### Calculated mean nearest-neighbour distance, effective electron mass, density and effective hole mass of crystals that contain antimony

The following table gives the mean nearest-neighbour distance, effective electron mass, density and effective hole mass for 7 crystals that contain antimony. Every entry is the result of a PBE calculation performed with VASP.

| crystal | mean nearest-neighbour distance (Å) | electron mass (mₑ) | density (g/cm³) | hole mass (mₑ) |
|---|---|---|---|---|
| Cs3Sb2Cl9 (P321) | 2.8706 | 1.059 | 3.2 | 0.98 |
| Al3Sb2As (P-4m2) | 2.6067 | 0.114 | 4.0 | 0.17 |
| Cs3Sb (Fm-3m) | 4.0481 | 0.147 | 4.2 | 0.76 |
| Al2GaSb3 (P3m1) | 2.6946 | 0.035 | 4.5 | 0.08 |
| Ca4BiSbO (Cmcm) | 2.7152 | 0.220 | 4.5 | 0.22 |
| Ca8Bi3SbO2 (Amm2) | 2.7296 | 0.218 | 4.9 | 0.20 |
| BaCdSbF (P4/nmm) | 2.8338 | 0.185 | 6.1 | 0.32 |

A larger mean nearest-neighbour distance goes, in most cases, with a larger effective hole mass. Consider Cs3Sb and Cs3Sb2Cl9. The mean nearest-neighbour distance is 4.0481 Å for Cs3Sb and 2.8706 Å for Cs3Sb2Cl9, so Cs3Sb has the larger mean nearest-neighbour distance. Its effective hole mass, however, is smaller: 0.76 mₑ, as against 0.98 mₑ. No crystal in the table exceeds Cs3Sb in mean nearest-neighbour distance (4.0481 Å), and none falls below Al3Sb2As (2.6067 Å). Although the mean nearest-neighbour distance of Cs3Sb2Cl9 (2.8706 Å) is close to that of BaCdSbF (2.8338 Å), their effective hole masses differ markedly, at 0.98 mₑ and 0.32 mₑ. Measured volumes are usually slightly smaller than those obtained with PBE, so the densities given here are likely slightly too low. Whether all of these crystals can be synthesised is not something these calculations reveal, and some of them exist only on paper.